The table below lists the work function and mean nearest-neighbour distance of 14 films with (010) faces, all calculated with PBEsol in CP2K.

```
crystal       crystal structure                     film  work function (eV)  mean nearest-neighbour distance (Å)
CN(010)                       –   11 Å, C at the surface                 4.6                                1.413
GeC3N4(010)                   –  11 Å, Ge at the surface                 4.7                                1.500
LaNiC2(010)                   –    9 Å, C at the surface                 3.5                                1.829
VRuO4(010)                 Cmmm                    9.9 Å                 6.4                                1.870
Sr2PdO3(010)               Immm                    7.9 Å                 3.3                                2.168
NiPtSi2(010)             Pmc2_1                   11.6 Å                 4.9                                2.317
NiPdSi2(010)             Pmc2_1                   11.7 Å                 4.3                                2.333
NiGe(010)                  Pnma                    6.9 Å                 4.7                                2.336
PdPtSi2(010)             P2_1/m                    7.1 Å                 4.9                                2.387
TiSi(010)                     –   8 Å, Ti at the surface                 3.7                                2.617
TiTaSi2(010)                  –   8 Å, Ta at the surface                 4.2                                2.618
TaW(010)                   Cmme                    6.9 Å                 5.1                                2.724
YGe(010)                   Cmcm                   21.5 Å                 2.6                                2.834
AuSn4(010)                 Ccce                   17.6 Å                 4.1                                2.881
```

Plotting mean nearest-neighbour distance against work function for this table would show a scatter without a clear trend. The mean nearest-neighbour distance ranges from 1.413 Å for CN(010) up to 2.881 Å for AuSn4(010).